### Films with (100) faces that contain antimony: surface energy and mean nearest-neighbour distance

For each of 10 films with (100) faces that contain antimony, the table gives surface energy and mean nearest-neighbour distance. The values come from calculations with PET-OMat-S, carried out in UPET.

| crystal | crystal structure | film | surface energy (J/m²) | mean nearest-neighbour distance (Å) |
|---|---|---|---|---|
| Ga2InSb2P(100) | I-4m2 | 4.3 Å | 0.338 | 2.520 |
| In3SbAsP(100) | Imm2 | 8.7 Å | 0.411 | 2.654 |
| Al2In3Sb3As2(100) | Imm2 | 8.9 Å | 0.430 | 2.647 |
| Al4InSb5(100) | Imm2 | 8.9 Å | 0.490 | 2.704 |
| Al3Ga2Sb5(100) | Imm2 | 8.7 Å | 0.505 | 2.683 |
| CeCuSb2(100) | P4/nmm | 8.7 Å | 0.770 | 2.830 |
| GaNi2Sb(100) | Pmn2_1 | 3.7 Å | 0.912 | 2.403 |
| InCo2Sb(100) | P2_1 | 14.8 Å | 0.945 | 2.535 |
| NaSbO3(100) | Pnma | 11.0 Å | 1.077 | 2.035 |
| LuZrSb(100) | I4/mmm | 4.3 Å | 1.218 | 3.017 |

The mean nearest-neighbour distance is largest for LuZrSb(100) (3.017 Å) and smallest for NaSbO3(100) (2.035 Å). The data give no consistent trend of surface energy with mean nearest-neighbour distance. Although Ga2InSb2P(100) and InCo2Sb(100) are close in mean nearest-neighbour distance, at 2.520 Å and 2.535 Å, they differ clearly in surface energy, at 0.338 J/m² and 0.945 J/m².